**Formation energy, density and effective hole mass of crystals of space group Cmme: calculated values**

Listed below are 7 crystals of space group Cmme with their formation energy, density and effective hole mass. These are calculated values, obtained with PBE in VASP.

```
crystal,formation energy (eV/atom),density (g/cm³),hole mass (mₑ)
Mg3AsP,-0.4809,2.597,0.48
LiCuO,-1.0890,3.757,0.85
Mg2ZnSiO5,-2.4410,3.788,1.70
YSc2AlN4,-1.4930,4.608,0.36
NaAuSe,-0.5323,4.953,1.00
Y2ScInN4,-1.2169,6.016,0.39
AgAuSe,-0.0320,7.106,0.65
```

The highest density belongs to AgAuSe (7.106 g/cm³), and the lowest density to Mg3AsP (2.597 g/cm³). As far as this table shows, the formation energy gives no clear indication of the density.